**Crystals of four elements and their calculated heat capacity at 300 K and volume per atom**

For 7 crystals of four elements, the heat capacity at 300 K and volume per atom given here were obtained from PET-OMAD-S calculations carried out with UPET 0.3.1.

```
crystal              isobaric heat capacity at 300 K (J/(K·mol of atoms))  volume per atom (Å³)
Ba2NbAlO6 (Fm-3m)                                                    20.3                 12.55
Ca2MgC3N6 (C2/m)                                                     17.1                 13.00
Ba2ZnTeO6 (Fm-3m)                                                    21.5                 13.69
Hf4SiGe3S4 (I-42m)                                                   23.1                 16.73
Hf4Ni4GeSn3 (P-43m)                                                  23.9                 17.84
AlGaInP3 (Imm2)                                                      21.8                 21.89
AlGaIn2As4 (P-42m)                                                   23.4                 25.43
```

In general, a larger volume per atom goes along with a higher heat capacity at 300 K in this set. The tendency does not hold for every pair. Ca2MgC3N6 has the larger volume per atom (13.00 Å³ against 12.55 Å³ for Ba2NbAlO6), yet its heat capacity at 300 K of 17.1 J/(K·mol of atoms) is lower than that of Ba2NbAlO6, at 20.3 J/(K·mol of atoms). The volume per atom is largest for AlGaIn2As4, at 25.43 Å³, and smallest for Ba2NbAlO6, at 12.55 Å³.